Here you'll find 13 aluminium-doped crystals. For each, the density of states near the Fermi level, change in volume per atom and distance to the site's neighbours were calculated with r2SCAN in VASP 6.6.1.

```
crystal   crystal structure                      defect  DOS within 0.4 eV of the Fermi level (states/eV per atom)  change in volume (%)  mean distance to neighbours (Å)
Hf2Ge                I4/mcm  Al-doped, cell of 24 atoms                                                      0.445                   0.6                             2.79
In3AsP2              I4/mmm  Al-doped, cell of 30 atoms                                                      0.436                  -1.4                             2.62
Co3Si              P6_3/mmc  Al-doped, cell of 24 atoms                                                      0.928                   5.3                             2.49
IrO2               P4_2/mnm  Al-doped, cell of 24 atoms                                                      0.445                  -2.1                             1.91
W3MoSi8                Cmmm  Al-doped, cell of 24 atoms                                                      0.184                   0.6                             2.63
BaRh2As2             I4/mmm  Al-doped, cell of 25 atoms                                                      0.602                   0.4                             2.43
Si7C                     R3  Al-doped, cell of 32 atoms                                                      0.138                   3.6                             2.45
Ge                     Ia-3  Al-doped, cell of 32 atoms                                                      0.135                  -0.2                             2.49
PtSn2              fluorite  Al-doped, cell of 24 atoms                                                      0.309                  -1.9                             2.69
Si5C                  P-6m2  Al-doped, cell of 36 atoms                                                      0.099                   0.4                             2.36
Ta2NbGe6               C222  Al-doped, cell of 36 atoms                                                      0.316                  -0.1                             2.79
MoSiC2                  R3m  Al-doped, cell of 28 atoms                                                      0.385                   1.1                             2.03
LuOs3B2              P6/mmm  Al-doped, cell of 36 atoms                                                      0.564                   2.4                             2.44
```

For this set, the density of states near the Fermi level and the change in volume per atom look largely unrelated.